**Band gaps for a set of crystals that contain aluminium**

For 10 crystals that contain aluminium, the band gaps were calculated with r2SCAN+rVV10, using VASP 6.6.1, and the results are collected in the following table. These calculations start from structures that had already been relaxed with rev-vdW-DF2. Of the quantities listed, only the mean atomic mass is independent of the calculations, since it is fixed by the formula.

| crystal | band gap (eV) | mean atomic mass (u) |
|---|---|---|
| AlB2N3 (P6_3/mcm) | 3.52 | 15.10 |
| ScAlB2N4 (P3m1) | 1.36 | 18.70 |
| Al3InB2N6 (P3m1) | 1.22 | 25.12 |
| AlB3As2N2 (Pmm2) | 0.55 | 29.66 |
| AlCoAs2O6 (Pmm2) | 0.85 | 33.18 |
| AlBAs2 (Cmm2) | 0.00 | 46.91 |
| AlBSb2 (Pmma) | 0.00 | 70.33 |
| Al2InTlBr8 (P-1) | 2.50 | 84.37 |
| AlAgSb2Se5 (P3m1) | 0.00 | 85.91 |
| AlPd3Pb2Cl2 (Imm2) | 0.00 | 103.94 |

Al2InTlBr8 and AlAgSb2Se5 have nearly the same mean atomic mass, 84.37 u and 85.91 u, yet clearly different values of band gap, 2.50 eV and 0.00 eV. A higher mean atomic mass is, for the most part, accompanied by a smaller band gap. One departure concerns Al2InTlBr8 and AlB3As2N2. With a mean atomic mass of 84.37 u, Al2InTlBr8 exceeds AlB3As2N2 (29.66 u), while its band gap, at 2.50 eV, is larger than that of AlB3As2N2, at 0.55 eV. A mean band gap of 1.66 eV is found for the 4 crystals that contain nitrogen, as against 0.56 eV for the rest of the table.